We report calculated density of states near the Fermi level and work function for 8 films that contain molybdenum. Calculations used PBEsol+SOC in GPAW. Structural relaxation was performed with PBE before the property calculations.

| crystal | crystal structure | film | DOS within 0.2 eV of the Fermi level (states/eV per atom) | work function (eV) |
|---|---|---|---|---|
| Mo3Ge4As2(001) | – | 12 Å, As at the surface | 0.78 | 4.78 |
| TaNb2W2Mo(010) | – | 9 Å, Ta at the surface | 0.86 | 4.77 |
| Mo3Si2Ge4(001) | – | 12 Å, Si at the surface | 0.54 | 4.46 |
| MoGe2(001) | – | 12 Å, Ge at the surface | 0.67 | 4.47 |
| RuMo(0001) | – | 9 Å, Mo at the surface | 0.91 | 5.04 |
| Al2Mo3Ge4(001) | – | 12 Å, Al at the surface | 0.77 | 3.55 |
| NbWMo(010) | – | 9 Å, Mo at the surface | 0.86 | 4.62 |
| MoSiGe(110) | I4mm | 4.6 Å | 0.78 | 4.37 |

The highest density of states near the Fermi level is found for RuMo(0001), the lowest density of states near the Fermi level for Mo3Si2Ge4(001). Crystals with a larger work function tend to have a higher density of states near the Fermi level. For Mo3Ge4As2(001) and NbWMo(010) the trend does not hold: Mo3Ge4As2(001) has the larger work function (4.78 eV, 4.62 eV for NbWMo(010)), and its density of states near the Fermi level of 0.78 states/eV per atom is lower than the 0.86 states/eV per atom of NbWMo(010). The density of states near the Fermi level averages 0.71 states/eV per atom over the 5 entries that contain germanium and 0.88 states/eV per atom over all other entries.